# Films that contain platinum: surface energy and mean nearest-neighbour distance

This table summarizes calculated values of surface energy and mean nearest-neighbour distance for 17 films that contain platinum. Each value comes from MACE-MPA-0, as implemented in MACE 0.3.16.

```
crystal        crystal structure    film  surface energy (J/m²)  mean nearest-neighbour distance (Å)
PtTeSe(11-20)               P3m1   3.9 Å                  0.414                               2.4898
PdPtS2(100)                 P2/m  15.3 Å                  0.674                               2.3261
SrIn2Pt(001)                Cmcm  15.7 Å                  0.736                               2.8763
PtGe(001)                   Pnma   9.3 Å                  0.942                               2.5307
Pt2B(10-10)             P6_3/mmc  10.2 Å                  1.110                               2.1385
NiPtSiGe(010)             Pmc2_1  18.0 Å                  1.455                               2.3584
Al2Pt(311)          antifluorite  10.7 Å                  1.504                               2.5049
FePt(101)                 P4/mmm   6.5 Å                  1.699                               2.6382
PtRh(101)                 P4/mmm  15.8 Å                  1.788                               2.7470
NiCu2Pt(010)                C2/m   6.6 Å                  1.812                               2.5074
CoPt(101)                 P4/mmm  13.1 Å                  1.835                               2.5705
Ni3Pt(111)            Cu3Au type   8.4 Å                  1.857                               2.5423
VNiPt(110)                  Pmmm   6.4 Å                  1.917                               2.5461
NiPt(11-20)              WC type   9.5 Å                  1.923                               2.5316
PtMo(001)                   Pmma   4.9 Å                  1.984                               2.7183
CoNiPt(11-20)               P3m1   3.9 Å                  2.085                               2.4203
Ni6Pt(100)                  C2/m  15.0 Å                  2.691                               2.4701
```

At one end of the range stands SrIn2Pt(001), with a mean nearest-neighbour distance of 2.8763 Å, and at the other Pt2B(10-10), with 2.1385 Å. Within this table, the mean nearest-neighbour distance and the surface energy show no clear relation to each other.